**Table of mean nearest-neighbour distance and surface energy for films with (110) faces that contain tantalum**

Values of mean nearest-neighbour distance and surface energy for 9 films with (110) faces that contain tantalum. They were calculated in MACE with MACE-MPA-0.

```
crystal          crystal structure    film  mean nearest-neighbour distance (Å)  surface energy (J/m²)
Ta4WMo5(110)                P4/mmm   6.8 Å                               2.7425                   2.84
Sc2Ta2GaAs(110)               F222   6.8 Å                               2.6690                   1.44
Ba2YTaO6(110)                Fm-3m   6.0 Å                               2.1306                   1.22
ScTaO4(110)                   P2/c   7.3 Å                               1.9064                   1.23
TaNbGa6(110)                  Cmme  11.5 Å                               2.6368                   1.17
TaNbRu2(110)                P4/mmm   4.3 Å                               2.6249                   2.07
TaAlO4(110)                 I4_1md   6.9 Å                               1.8871                   1.09
Ta(110)                        bcc  18.8 Å                               2.8437                   2.21
Ta8Au(110)                  I4/mmm  20.4 Å                               2.8411                   2.64
```

There is a tendency here. Crystals with a higher surface energy usually have a larger mean nearest-neighbour distance. Compare Ta4WMo5(110) with Ta(110). Ta4WMo5(110) has the higher surface energy (2.84 J/m² against 2.21 J/m²), but its mean nearest-neighbour distance is smaller (2.7425 Å against 2.8437 Å). ScTaO4(110) and TaNbGa6(110) do not follow the trend either. The surface energy of ScTaO4(110) (1.23 J/m²) is higher than that of TaNbGa6(110) (1.17 J/m²), but the mean nearest-neighbour distance of ScTaO4(110) (1.9064 Å) is smaller than the mean nearest-neighbour distance of TaNbGa6(110) (2.6368 Å). Mean surface energy: 1.18 J/m² for the 3 crystals that contain oxygen, 2.06 J/m² for the rest. Ta4WMo5(110) has the highest surface energy in the table, 2.84 J/m². TaAlO4(110) has the lowest surface energy, 1.09 J/m².